Crystals that contain cadmium: band gap and effective electron mass

For 9 crystals that contain cadmium, the table gives the band gap and effective electron mass calculated with PBE+D3(BJ) in GPAW 26.7.0. PBE was used beforehand to relax the crystal structures. Unlike the other columns, the mean atomic mass comes directly from the formula.

```
crystal              band gap (eV)  electron mass (mₑ)  mean atomic mass (u)
CdSb2 (Pna2_1)                0.56               0.115                 118.6
MgZnCdTe3 (P3m1)              0.98               0.099                  97.5
Zn2CdHgS4 (P3m1)              0.71               0.108                  71.5
ZnBe2CdTeSe3 (Pmm2)           0.96               0.143                  70.0
Zn3CdSe2S2 (Fmm2)             1.18               0.115                  66.3
MgZnCdS3 (P3m1)               1.69               0.185                  49.7
CdSiGeSnO7 (P1)               2.12               0.292                  40.3
Cd2SeSO8 (Amm2)               2.11               0.408                  38.7
LiCdPO4 (I-4)                 3.15               0.570                  30.6
```

Effective electron mass ranges from 0.099 mₑ for MgZnCdTe3 to 0.570 mₑ for LiCdPO4. Where the effective electron mass is larger, the mean atomic mass tends to be lower. One exception is CdSb2: its effective electron mass is larger than that of Zn2CdHgS4 (0.115 mₑ against 0.108 mₑ), yet its mean atomic mass is higher (118.6 u against 71.5 u). Of the crystals in the table, 3 contain oxygen. Their mean effective electron mass is 0.423 mₑ, while the remaining ones average 0.128 mₑ. Band gaps calculated with PBE+D3(BJ) are usually smaller than measured ones.